Surface energy, density of states near the Fermi level and mean nearest-neighbour distance across films with (010) faces

Here are 9 films with (010) faces. Their surface energy, density of states near the Fermi level and mean nearest-neighbour distance were calculated with WC in SIESTA.

```
crystal          crystal structure    film  surface energy (J/m²)  DOS within 0.2 eV of the Fermi level (states/eV per atom)  mean nearest-neighbour distance (Å)
Cu2SnTe3(010)                 Imm2  19.3 Å                    0.4                                                        0.1                                 2.59
ZrMoP2(010)                   Imm2   6.8 Å                    2.2                                                        0.7                                 2.50
TiPdSi2(010)                P2_1/m   7.0 Å                    1.6                                                        0.6                                 2.43
FeCo(010)                     Cmme   7.9 Å                    2.9                                                        1.1                                 2.38
NiPtSi2(010)                Pmn2_1  10.8 Å                    2.1                                                        0.3                                 2.34
CoNiSi2(010)                Pmn2_1  15.4 Å                    3.0                                                        0.6                                 2.27
PdS2(010)                     Pbca   8.4 Å                    0.7                                                        0.4                                 2.16
Cd2Ag3BiO6(010)               C2/m  15.2 Å                    0.6                                                        0.3                                 2.10
HfWO4(010)                    Pmmm   3.4 Å                    1.4                                                        0.5                                 2.00
```

Where the surface energy is higher, the density of states near the Fermi level is mostly higher as well. An exception: NiPtSi2(010) has a higher surface energy than HfWO4(010) (2.1 J/m², 1.4 J/m²), and still its density of states near the Fermi level is lower (0.3 states/eV per atom, 0.5 states/eV per atom). At 1.1 states/eV per atom, the density of states near the Fermi level of FeCo(010) is the highest here. The density of states near the Fermi level of Cu2SnTe3(010), 0.1 states/eV per atom, is the lowest.